**Defect formation energy, maximum shift of a host atom, outward shift of the neighbours and density of states near the Fermi level for tungsten vacancies**

Calculated values of defect formation energy, maximum shift of a host atom, outward shift of the neighbours and density of states near the Fermi level are given below for 7 tungsten vacancies. All calculations used r2SCAN and were run in VASP 6.6.1.

```
crystal,crystal structure,defect,defect formation energy (eV),max. shift of a host atom (Å),mean outward shift of neighbours (Å),DOS within 0.4 eV of the Fermi level (states/eV per atom)
Ir3W,P6_3/mmc,"W vacancy, cell of 23 atoms",1.2,0.04,-0.001,0.5
NbAlWC,P6_3mc,"W vacancy, cell of 31 atoms",1.4,0.08,-0.034,0.3
TiWN2,P3m1,"W vacancy (site 1 of 2), cell of 31 atoms",0.7,0.36,-0.087,0.5
TaCoW2,F-43m,"W vacancy (next to 4 Co and 4 W), cell of 31 atoms",3.5,0.05,0.030,0.5
W,bcc,"W vacancy, cell of 31 atoms",3.7,0.03,-0.025,0.4
WB2,P6_3/mmc,"W vacancy, cell of 47 atoms",1.0,0.10,-0.050,0.3
NbW3,Cmmm,"W vacancy (8-fold site), cell of 35 atoms",4.2,0.05,-0.032,0.6
```

Crystals whose maximum shift of a host atom is larger mostly show a smaller outward shift of the neighbours. The W vacancy in TaCoW2 and the W vacancy in W are an exception: the maximum shift of a host atom of the W vacancy in TaCoW2 is larger (0.05 Å against 0.03 Å), but its outward shift of the neighbours of 0.030 Å is larger than that of the W vacancy in W (−0.025 Å). The largest maximum shift of a host atom belongs to the W vacancy in TiWN2 (0.36 Å) and the smallest to the W vacancy in W (0.03 Å). Energies are for neutral defects, referenced to the pure elements as the source and sink of atoms.